## The work function, density of states near the Fermi level and mean nearest-neighbour distance of films with (100) faces that contain aluminium

None of the numbers in this table were measured. They are the work function, density of states near the Fermi level and mean nearest-neighbour distance of 9 films with (100) faces that contain aluminium, computed with r2SCAN in VASP.

```
crystal,crystal structure,film,work function (eV),DOS within 0.2 eV of the Fermi level (states/eV per atom),mean nearest-neighbour distance (Å)
Al4RuMo(100),Cmmm,4.5 Å,4.462,0.80,2.5915
ZrAl3(100),I4/mmm,6.0 Å,4.362,0.64,2.8234
Al5Ag(100),C2/m,14.0 Å,4.081,0.37,2.8150
Al3Ni2Ru(100),Cmmm,8.1 Å,4.910,0.53,2.4654
ZnAl4Ni(100),I422,6.0 Å,4.427,0.39,2.3889
MgAlB4(100),Immm,9.1 Å,4.682,0.16,1.9150
AlWMo(100),I4mm,8.1 Å,4.049,0.74,2.6151
Hf2Al3(100),Fdd2,9.5 Å,3.980,0.64,2.7099
SrAl4(100),I4/mmm,11.0 Å,3.690,0.33,2.7951
```

The work function ranges from 3.690 eV for SrAl4(100) up to 4.910 eV for Al3Ni2Ru(100). There is a general tendency in the table for a larger work function to go along with a smaller mean nearest-neighbour distance. The tendency does not hold everywhere. Compared with Hf2Al3(100), ZrAl3(100) has a larger work function (4.362 eV against 3.980 eV) but a larger mean nearest-neighbour distance (2.8234 Å against 2.7099 Å).